Point defects in crystals that contain carbon: distance to the site's neighbours and change in volume per atom

Listed here are 8 point defects in crystals that contain carbon with their distance to the site's neighbours and change in volume per atom, as calculated with PBE in VASP.

| crystal | crystal structure | defect | mean distance to neighbours (Å) | change in volume (%) |
|---|---|---|---|---|
| BaHfCCl | R3m | 25% Sr | 2.7766 | -1.39 |
| Hf4C3N | Pm-3m | O-doped, cell of 32 atoms | 2.3763 | -0.25 |
| ZrTa2C3 | P-3m1 | 16.7% B | 2.2868 | 1.38 |
| TiTaNb2C4 | P2/m | 12.5% Hf | 2.2572 | 0.70 |
| TiC | rock salt | N-doped, cell of 54 atoms | 2.1630 | -0.23 |
| TiSi4C5 | R3m | B-doped, cell of 40 atoms | 1.9872 | 1.14 |
| SiC | R3m | 4.76% B | 1.9514 | 1.07 |
| Si4PbC5 | R3m | N-doped, cell of 30 atoms | 1.7174 | -0.31 |

Of the crystals listed, BaHfCCl with 25% Sr has the largest distance to the site's neighbours, 2.7766 Å, and N-doped Si4PbC5 the smallest, 1.7174 Å. Between distance to the site's neighbours and change in volume per atom there is no evident link in these data.